### Maximum atomic spin moment, surface energy and mean nearest-neighbour distance across films that contain nickel

The table lists the maximum atomic spin moment, surface energy and mean nearest-neighbour distance of 9 films that contain nickel, calculated with LDA in Quantum ESPRESSO.

```
crystal         crystal structure    film  max. spin moment of an atom (μB)  surface energy (J/m²)  mean nearest-neighbour distance (Å)
Ni6Pt(100)                   C2/m  14.9 Å                             0.758                  2.979                               2.4054
NiPd(10-10)                  R-3m   6.1 Å                             0.882                  2.231                               2.4344
FeNiB2(010)                  Amm2   8.4 Å                             1.415                  3.545                               1.9103
CoNi2Pd3(100)                C2/m   6.4 Å                             2.014                  1.895                               2.4851
FeNi4(001)                   Immm   6.1 Å                             2.477                  2.982                               2.3511
FeNi3(111)             Cu3Au type   4.0 Å                             2.729                  2.564                               2.3582
FeCoNi(100)                  Imm2   6.0 Å                             2.740                  3.003                               2.3353
MnFe2Ni(110)               P4/mmm   3.4 Å                             2.792                  3.537                               2.3884
Fe3CoNiPd(010)               Amm2   7.1 Å                             2.864                  2.771                               2.4104
```

Fe3CoNiPd(010) has the largest maximum atomic spin moment in the table (2.864 μB), and Ni6Pt(100) has the smallest (0.758 μB). Across these entries, maximum atomic spin moment and surface energy vary without a clear connection. Averaged over the 6 crystals that contain iron, the maximum atomic spin moment is 2.503 μB. The remaining crystals average 1.218 μB.